Density of states near the Fermi level, volume per atom and density of crystals of four elements

The table below lists the density of states near the Fermi level, volume per atom and density of 19 crystals of four elements, calculated with LDA in CP2K.

| crystal | structure | DOS within 0.2 eV of the Fermi level (states/eV per atom) | volume per atom (Å³) | density (g/cm³) |
|---|---|---|---|---|
| CsKCa2Sb2 | Pmmm | 0.299 | 42.32 | 3.2 |
| Ca6SiBiN2 | Fm-3m | 0.486 | 21.51 | 3.9 |
| Al4SbAsN2 | P3m1 | 0.215 | 15.71 | 4.4 |
| Ag2PS4N | Cm | 0.433 | 17.69 | 4.6 |
| Mg2CuGeO4 | Cm | 0.310 | 10.03 | 5.1 |
| Si2Ge3Sn2C | R3m | 0.147 | 20.94 | 5.2 |
| SnGeSiC | R3m | 0.033 | 17.70 | 5.4 |
| MgGeSn2N4 | I-4 | 0.117 | 13.99 | 5.8 |
| CuSbI2F2 | P4mm | 0.097 | 21.69 | 6.1 |
| GaAgSeS | R3m | 0.344 | 19.59 | 6.1 |
| Ga4SbAsN2 | P3m1 | 0.205 | 16.77 | 6.2 |
| AlAgSb2Se5 | P3m1 | 0.160 | 22.48 | 6.3 |
| Ga2InSbN2 | P3m1 | 0.200 | 17.43 | 6.4 |
| Zr3Ti3In2C2 | P-4m2 | 0.632 | 16.37 | 6.8 |
| Zr4AlInN2 | P-6m2 | 0.368 | 16.19 | 6.9 |
| CdSnTeSe | P4/mmm | 0.226 | 26.08 | 7.0 |
| GaBiSb2Te6 | R3m | 0.207 | 30.23 | 7.1 |
| GaInSbAs | C2/m | 0.371 | 22.05 | 7.2 |
| ZrTiMo2C4 | C2/m | 0.332 | 10.46 | 7.5 |

The highest density of states near the Fermi level belongs to Zr3Ti3In2C2, at 0.632 states/eV per atom. The lowest belongs to SnGeSiC, at 0.033 states/eV per atom. The density of states near the Fermi level does not follow the volume per atom in any clear way in this set. Splitting the table helps here: 3 crystals contain zirconium, with a mean density of states near the Fermi level of 0.444 states/eV per atom, while the other crystals average 0.241 states/eV per atom.